# A table of volume per atom, density, formation energy and density of states near the Fermi level for crystals of space group P6_3/mmc

Below are the volume per atom, density, formation energy and density of states near the Fermi level of 14 crystals of space group P6_3/mmc. They come from LDA calculations in VASP 6.6.1.

| crystal | volume per atom (Å³) | density (g/cm³) | formation energy (eV/atom) | DOS within 0.2 eV of the Fermi level (states/eV per atom) |
|---|---|---|---|---|
| Cu3Au | 12.4 | 12.9 | -0.04 | 0.316 |
| IrB2 | 9.3 | 12.7 | -0.06 | 0.391 |
| Cu3Pd | 11.8 | 10.4 | -0.09 | 0.336 |
| Na2MgHg | 24.6 | 4.6 | -0.16 | 0.483 |
| NaIn2 | 24.6 | 5.7 | -0.16 | 0.306 |
| Ru2Si | 12.8 | 9.9 | -0.17 | 1.293 |
| Co2Si | 10.1 | 8.0 | -0.52 | 0.877 |
| NbP | 18.8 | 5.5 | -0.57 | 0.498 |
| SrIn2 | 27.5 | 6.4 | -0.57 | 0.129 |
| LaIn2 | 26.2 | 7.8 | -0.57 | 0.667 |
| Ni2Si | 10.4 | 7.8 | -0.60 | 0.534 |
| ZrNi2Sn | 15.2 | 9.0 | -0.60 | 0.683 |
| NbSe2 | 20.3 | 6.9 | -0.90 | 0.835 |
| ZrP | 17.9 | 5.7 | -1.51 | 0.272 |

- The density is highest for Cu3Au, at 12.9 g/cm³, and lowest for Na2MgHg, at 4.6 g/cm³.
- Volume per atom and density mostly run in opposite directions. A larger volume per atom usually comes with a lower density.
- Compare LaIn2 with NbP. The volume per atom of LaIn2 is larger, at 26.2 Å³ against 18.8 Å³. But its density is higher, at 7.8 g/cm³ against 5.5 g/cm³.
- Although the atoms of LaIn2 take up more room, LaIn2 has the higher density. Its atoms are heavier on average, at 122.85 u against 61.94 u for NbP. This fully explains the difference.

Densities from LDA are usually slightly too high, because its volumes are slightly too small.